None of the numbers in this table were measured. They are the maximum atomic spin moment, formation energy and band gap of 7 crystals that contain magnesium, computed with PBE in GPAW 26.7.0. The mean atomic mass in the table is not a result of the calculations. It follows directly from the chemical formula.

```json
[
  {"crystal": "MgCoO2", "structure": "Cm", "max. spin moment of an atom (μB)": 2.30, "mean atomic mass (u)": 29, "formation energy (eV/atom)": -1.6182, "band gap (eV)": 0.553},
  {"crystal": "MgFeS2O8", "structure": "C2/m", "max. spin moment of an atom (μB)": 3.51, "mean atomic mass (u)": 23, "formation energy (eV/atom)": -1.5430, "band gap (eV)": 0.419},
  {"crystal": "MgMnS2", "structure": "Cm", "max. spin moment of an atom (μB)": 4.21, "mean atomic mass (u)": 36, "formation energy (eV/atom)": -0.8374, "band gap (eV)": 0.284},
  {"crystal": "MgCuO2", "structure": "R-3m", "max. spin moment of an atom (μB)": 0.60, "mean atomic mass (u)": 30, "formation energy (eV/atom)": -1.4447, "band gap (eV)": 0.000},
  {"crystal": "MgCuO2", "structure": "Amm2", "max. spin moment of an atom (μB)": 0.00, "mean atomic mass (u)": 30, "formation energy (eV/atom)": -1.5492, "band gap (eV)": 0.000},
  {"crystal": "Mg2Co3HgO6", "structure": "P3m1", "max. spin moment of an atom (μB)": 2.64, "mean atomic mass (u)": 43, "formation energy (eV/atom)": -1.2121, "band gap (eV)": 0.000},
  {"crystal": "MgV4Mn3O12", "structure": "Im-3", "max. spin moment of an atom (μB)": 3.87, "mean atomic mass (u)": 29, "formation energy (eV/atom)": -2.0044, "band gap (eV)": 0.000}
]
```

As a rule of thumb, the formation energy follows the mean atomic mass here. A crystal whose mean atomic mass is higher mostly has a formation energy that is higher. One exception is MgCoO2. Its mean atomic mass of 29 u is higher than the 23 u of MgFeS2O8, but its formation energy, at -1.6182 eV/atom, is lower than that of MgFeS2O8, at -1.5430 eV/atom. No crystal here exceeds MgMnS2 in formation energy, which reaches -0.8374 eV/atom, and none falls below MgV4Mn3O12, at -2.0044 eV/atom.